Computed density of states near the Fermi level and formation energy for crystals of three elements

We calculate density of states near the Fermi level and formation energy for 11 crystals of three elements with PBEsol, running the unnamed code, and list the results below.

```
crystal           structure  DOS within 0.2 eV of the Fermi level (states/eV per atom)  formation energy (eV/atom)
VPb2O4               I4/mmm                                                       0.32                       -1.65
BiFeO3     cubic perovskite                                                       0.52                       -1.15
LaIr3B2              P6/mmm                                                       0.39                       -0.65
NbV3C4                Pm-3m                                                       0.54                       -0.49
Nb3Al2Mo3               R32                                                       0.95                       -0.23
NbVB                   P3m1                                                       0.75                       -0.20
In4CoPd              P4/mmm                                                       0.61                       -0.17
Cu6GeSn                Pmm2                                                       0.26                       -0.02
TaAl4W               P4/mmm                                                       0.80                        0.00
NiCu2Ir                  Cm                                                       1.08                        0.10
TaCu2W              Heusler                                                       1.13                        0.40
```

The table shows the density of states near the Fermi level mostly following the formation energy: higher formation energy, higher density of states near the Fermi level. Not every pair follows the pattern. For Cu6GeSn and NbV3C4, the formation energies are -0.02 eV/atom and -0.49 eV/atom, so Cu6GeSn has the higher formation energy, yet the densities of states near the Fermi level are 0.26 states/eV per atom and 0.54 states/eV per atom, and the density of states near the Fermi level of Cu6GeSn is the lower one.